The following values of density, formation energy and mean nearest-neighbour distance for 10 crystals that contain carbon are calculated, not measured. The calculations used OFR2 as implemented in VASP 6.6.1.

| crystal | density (g/cm³) | formation energy (eV/atom) | mean nearest-neighbour distance (Å) |
|---|---|---|---|
| Cr2Al2C3 (C2/m) | 4.4 | 0.10 | 1.97 |
| Mo3P2C (R32) | 7.7 | −0.36 | 2.34 |
| Y2C3N6 (C2/m) | 3.6 | −0.91 | 1.43 |
| CdCN2 (R-3m) | 4.8 | −0.01 | 1.52 |
| Hf2PbC (P6_3/mmc) | 13.6 | −0.75 | 2.48 |
| NbC (WC type) | 7.6 | −0.29 | 2.27 |
| SrCN2 (R-3m) | 3.1 | −0.94 | 1.59 |
| Nb4C3N (Fmm2) | 7.8 | −0.59 | 2.25 |
| ZnCN2 (R-3m) | 4.2 | −0.09 | 1.47 |
| Hf2TlC (P6_3/mmc) | 13.7 | −0.75 | 2.47 |

Where the mean nearest-neighbour distance is larger, the density is usually higher too, although the relation is not strict. SrCN2 does not follow this pattern: its mean nearest-neighbour distance is larger than that of ZnCN2 (1.59 Å against 1.47 Å), yet its density is lower (3.1 g/cm³ against 4.2 g/cm³).